UPET calculations with PET-OMat-S supplied the defect formation energy, outward shift of the neighbours and maximum shift of a host atom of the 20 point defects in crystals that contain zinc tabulated below.

| crystal | crystal structure | defect | defect formation energy (eV) | mean outward shift of neighbours (Å) | max. shift of a host atom (Å) |
|---|---|---|---|---|---|
| MgZn4O5 | Imm2 | Zn vacancy (site 2 of 2), cell of 29 atoms | 5.427 | 0.215 | 0.236 |
| Zn6TeSe3S2 | Pm | S vacancy (site 2 of 2), cell of 23 atoms | 3.446 | -0.050 | 0.748 |
| Mg3Zn2O5 | I4/mmm | Zn vacancy, cell of 49 atoms | 3.597 | 0.140 | 0.163 |
| MgZnSe2 | P3m1 | Se-on-Zn antisite, −0.8% biaxial strain in the (0001) plane, cell of 36 atoms | 2.909 | 0.229 | 0.306 |
| ZnBeTeSe | Pmm2 | Te vacancy, cell of 31 atoms | 2.613 | -0.123 | 0.777 |
| Zn2Pb6Se5S3 | Pm | Pb-on-S antisite (next to 3 Pb), cell of 32 atoms | 2.896 | 0.152 | 0.221 |
| ZnSe | wurtzite | Zn vacancy, +2% biaxial strain in the (0001) plane, cell of 35 atoms | 1.614 | -0.102 | 0.102 |
| ZnCd2SeS2 | P3m1 | Se vacancy (site 2 of 2), cell of 35 atoms | 2.097 | -0.341 | 0.575 |
| ZnCd3Te4 | P3m1 | Zn vacancy, cell of 31 atoms | 2.009 | -0.077 | 0.317 |
| MgZnGeO4 | I2_12_12_1 | Mg vacancy, cell of 27 atoms | 8.804 | 0.118 | 0.218 |
| ZnSiO3 | R32 | Si-on-Zn antisite, cell of 40 atoms | 1.847 | -0.215 | 0.434 |
| MgZn2O3 | Cmc2_1 | Zn vacancy (site 1 of 2), cell of 23 atoms | 5.589 | 0.180 | 0.192 |
| Zn3Cd4SeS6 | R3m | Cd vacancy (site 2 of 4), cell of 41 atoms | 3.404 | -0.163 | 0.173 |
| Zn4Te2SeS | P3m1 | Te vacancy (site 2 of 2), cell of 31 atoms | 2.700 | -0.097 | 1.149 |
| La2MgZn3Al4 | P-4m2 | Mg-on-La antisite, cell of 30 atoms | 2.508 | -0.007 | 0.074 |
| Mg2Zn3CdS6 | P3m1 | Mg vacancy (site 2 of 2), cell of 35 atoms | 5.265 | -0.054 | 0.093 |
| MgZnO2 | P3m1 | Mg vacancy, +2% biaxial strain in the (0001) plane, cell of 35 atoms | 8.102 | 0.240 | 0.379 |
| Zn2TeSe | P-4m2 | Te vacancy, cell of 31 atoms | 2.691 | -0.118 | 0.855 |
| BaZnAsF | P4/nmm | As vacancy, cell of 31 atoms | 2.239 | -0.178 | 0.179 |
| Zn3CS | R32 | S vacancy, cell of 29 atoms | 2.899 | -0.232 | 0.302 |

In most cases, a crystal whose outward shift of the neighbours is larger also has a higher defect formation energy. Compared with the S vacancy in Zn3CS, the Zn vacancy in ZnCd3Te4 has a larger outward shift of the neighbours, -0.077 Å against -0.232 Å. Even so, its defect formation energy of 2.009 eV is lower than that of the S vacancy in Zn3CS, 2.899 eV. Among the 6 crystals that contain oxygen, the defect formation energy averages 5.561 eV. The remaining crystals average 2.806 eV. Each defect is neutral, and its energy assumes that atoms are exchanged with the pure elements.